This table summarises the degree of spin polarisation near the Fermi level, net spin moment per atom and mean nearest-neighbour distance of 6 crystals of space group R-3m. The values are not measured but were calculated with PBEsol in the unnamed plane-wave code.

```
crystal     degree of spin polarisation (%)  net moment per atom (μB)  mean nearest-neighbour distance (Å)
Ni4Pd                                    77                     0.572                               2.4541
MnCoNi6                                  37                     1.008                               2.3925
Co2NiPd                                  64                     1.052                               2.4643
Fe2Ni3                                   47                     1.372                               2.4633
LiDy4Cd2Fe                               83                     2.561                               2.9796
Gd2C                                      2                     5.095                               2.4678
```

The mean nearest-neighbour distance ranges from 2.3925 Å for MnCoNi6 to 2.9796 Å for LiDy4Cd2Fe. Crystals with a larger mean nearest-neighbour distance tend, on the whole, to have a larger net spin moment per atom as well. Ni4Pd departs from this tendency. Its mean nearest-neighbour distance is larger than that of MnCoNi6 (2.4541 Å against 2.3925 Å), yet its net spin moment per atom is smaller (0.572 μB against 1.008 μB). A similar mean nearest-neighbour distance does not guarantee a similar net spin moment per atom: Ni4Pd and Gd2C, at 2.4541 Å and 2.4678 Å, have a net spin moment per atom of 0.572 μB and 5.095 μB respectively.